Crystals of space group P-3m1 that contain nitrogen: phonon-limited electron mobility at 300 K, lattice parameter a and Debye temperature

The phonon-limited electron mobility at 300 K, lattice parameter a and Debye temperature given here for 11 crystals of space group P-3m1 that contain nitrogen are computed values. They come from PBEsol calculations carried out with Quantum ESPRESSO. The mobility also draws on other calculations: HSE06 bands from VASP, and GGA electron–phonon couplings from Quantum ESPRESSO.

| crystal | electron mobility at 300 K (cm²/(V s)) | a (Å) | elastic Debye temperature (K) |
|---|---|---|---|
| Li2ZrN2 | 39 | 3.26 | 790.31 |
| Sc2InN3 | 194 | 3.22 | 672.06 |
| Y2InN3 | 196 | 3.42 | 518.98 |
| Zr2SN2 | 206 | 3.59 | 529.29 |
| CaMg2N2 | 325 | 3.53 | 712.18 |
| Sc2GaN3 | 383 | 3.12 | 713.96 |
| Y2AlN3 | 455 | 3.28 | 600.08 |
| Al2InN3 | 476 | 3.00 | 782.32 |
| Al2GaN3 | 502 | 2.90 | 966.53 |
| AlGa2N3 | 616 | 2.95 | 815.63 |
| AlIn2N3 | 1318 | 3.14 | 588.26 |

- There is an inverse tendency between Debye temperature and lattice parameter a. Crystals with a higher Debye temperature mostly show a smaller lattice parameter a.
- An example against the trend is CaMg2N2. Its Debye temperature of 712.18 K exceeds the 588.26 K of AlIn2N3. Its lattice parameter a of 3.53 Å is nonetheless larger than that of AlIn2N3, which is 3.14 Å.
- The Debye temperature of Al2GaN3 is the highest in this set, at 966.53 K. At the other end, Y2InN3 has a Debye temperature of 518.98 K.